Table of effective hole mass, effective electron mass and band gap for crystals of three elements

LAK calculations in VASP supplied the effective hole mass, effective electron mass and band gap of the 9 crystals of three elements in the following table. Structural relaxation preceded these calculations and was done with PBE. The mean atomic mass is fixed by the composition and is not an outcome of the calculations.

```
crystal,hole mass (mₑ),electron mass (mₑ),band gap (eV),mean atomic mass (u)
Rb2Pd3Se4 (Fddd),1.7,0.81,1.2,89.56
LaScO3 (P3m1),1.9,1.01,4.0,46.37
Al4InN5 (R3m),0.8,0.36,1.9,29.28
SiGeO4 (Pmmm),1.4,0.35,3.7,27.45
Rb2Pd3Te4 (Fddd),0.7,0.57,0.7,111.18
Ag3BiSe3 (R3c),0.4,0.48,1.1,109.93
Ag3SbSe3 (R3c),0.4,0.46,1.1,97.47
Sr3Zr2O7 (I4/mmm),1.5,0.56,3.9,46.44
Ca2PbCl6 (P-3m1),1.4,0.83,4.6,55.56
```

Averaged over the 3 crystals that contain oxygen, the effective hole mass is 1.6 mₑ, against 0.9 mₑ for the others. Sorting the table by effective hole mass shows the band gap increasing for the most part. A departure from this is found for Rb2Pd3Se4 and Ca2PbCl6. Although the effective hole mass of Rb2Pd3Se4 is larger (1.7 mₑ versus 1.4 mₑ), its band gap is smaller (1.2 eV versus 4.6 eV).